This table lists the maximum gap near the Fermi level and outward shift of the neighbours of 10 point defects in crystals that contain oxygen, calculated with r2SCAN in the unnamed code.

```
crystal    crystal structure                                      defect  max. gap near the Fermi level (eV)  mean outward shift of neighbours (Å)
GaBO3                   R-3c          B-on-Ga antisite, cell of 40 atoms                                4.51                                -0.054
SiO2                  P6_322                Si vacancy, cell of 35 atoms                                4.10                                 0.067
Ba2LaTaO6                R-3                Ba vacancy, cell of 29 atoms                                4.05                                 0.181
ScZrTaO6              P4_2nm         Sc-on-Zr antisite, cell of 36 atoms                                3.92                                 0.013
Ba2LaNbO6               I4/m         Ba-on-La antisite, cell of 40 atoms                                3.61                                 0.104
Li2TaNbO6                 R3   O vacancy (site 2 of 2), cell of 39 atoms                                3.26                                 0.050
CaGa4O7                 C2/c  Ga vacancy (site 2 of 2), cell of 23 atoms                                1.94                                 0.171
TiGeO4                  Cmmm                Ge vacancy, cell of 23 atoms                                1.60                                 0.211
CdO                 P4_2/mnm                 O vacancy, cell of 31 atoms                                1.26                                -0.220
ZnCd3O4                P-43m                Cd vacancy, cell of 31 atoms                                0.37                                 0.162
```

These data do not suggest a clear dependence of the maximum gap near the Fermi level on the outward shift of the neighbours.